# Effective electron mass, volume per atom and density across crystals of space group C222_1

This table brings together 10 crystals of space group C222_1 and reports their effective electron mass, volume per atom and density, which we compute with r2SCAN in VASP.

| crystal | electron mass (mₑ) | volume per atom (Å³) | density (g/cm³) |
|---|---|---|---|
| Na2HgSiO4 | 0.487 | 14.4 | 4.9 |
| Na2MgSiO4 | 0.457 | 12.7 | 2.6 |
| Na2CdSiO4 | 0.447 | 14.1 | 3.7 |
| Na2ZnSiO4 | 0.435 | 12.6 | 3.3 |
| Si3GeSnC5 | 0.359 | 11.7 | 4.8 |
| K4ZnP2 | 0.276 | 31.4 | 2.1 |
| Si4GeSn | 0.272 | 22.7 | 3.7 |
| AlGaIn3P5 | 0.121 | 23.5 | 4.2 |
| AlGaInSb2P | 0.071 | 27.8 | 4.8 |
| AlGa2In2Sb5 | 0.028 | 31.5 | 5.3 |

As a rule, the crystals with the larger volume per atom show the smaller effective electron mass. Compare Na2HgSiO4 with Si3GeSnC5: the volume per atom of Na2HgSiO4, 14.4 Å³, exceeds that of Si3GeSnC5, 11.7 Å³, yet the effective electron mass of Na2HgSiO4, 0.487 mₑ, is larger than the 0.359 mₑ of Si3GeSnC5.